For 8 crystals that contain oxygen, the formation energy and volume per atom below were calculated with SevenNet-l3i5 in SevenNet.

```
crystal            formation energy (eV/atom)  volume per atom (Å³)
La2SeSO2 (Cmc2_1)                       −2.64                  20.3
BaSrZr2O6 (I-42m)                       −3.23                  14.9
BaCaZr2O6 (Cmmm)                        −3.16                  14.7
Ca3P2O8 (R-3m)                          −2.87                  11.8
HfO2 (P2_1/c)                           −3.56                  11.7
MgZnGe2O6 (C2/c)                        −1.85                  11.6
TiTaO4 (Pmn2_1)                         −2.84                  11.5
LuBO3 (R-3c)                            −3.15                  11.4
```

Sorting by volume per atom does not sort the crystals by formation energy in any clear way. Ca3P2O8 and MgZnGe2O6 nearly match in volume per atom (11.8 Å³, 11.6 Å³). In formation energy they clearly do not (−2.87 eV/atom, −1.85 eV/atom). The highest formation energy belongs to MgZnGe2O6, at −1.85 eV/atom, and the lowest formation energy to HfO2, at −3.56 eV/atom.